Here we have 8 crystals of space group Amm2. For each one the table gives the band gap and density. These are calculated values, from PBE runs in the unnamed code.

| crystal | band gap (eV) | density (g/cm³) |
|---|---|---|
| Nb3CoPd2Ge3 | 0.000 | 9.126 |
| TiVSi4 | 0.000 | 4.261 |
| YbBiSb | 0.000 | 9.669 |
| Zr3TiS8 | 0.496 | 3.960 |
| Zr3TiSe8 | 0.525 | 4.451 |
| Ge4Sn2TeSeS4 | 0.566 | 4.949 |
| MgSiSnO5 | 2.171 | 4.527 |
| Zr3TiO8 | 2.764 | 5.526 |

For YbBiSb the density is 9.669 g/cm³. No crystal in the table goes above that. For Zr3TiS8 it is 3.960 g/cm³, and none goes below. Now compare density and band gap. In this table there is no clear relation between them. Look at one pair: Zr3TiSe8 and MgSiSnO5. The density hardly differs (4.451 g/cm³, 4.527 g/cm³). The band gap differs a good deal (0.525 eV, 2.171 eV).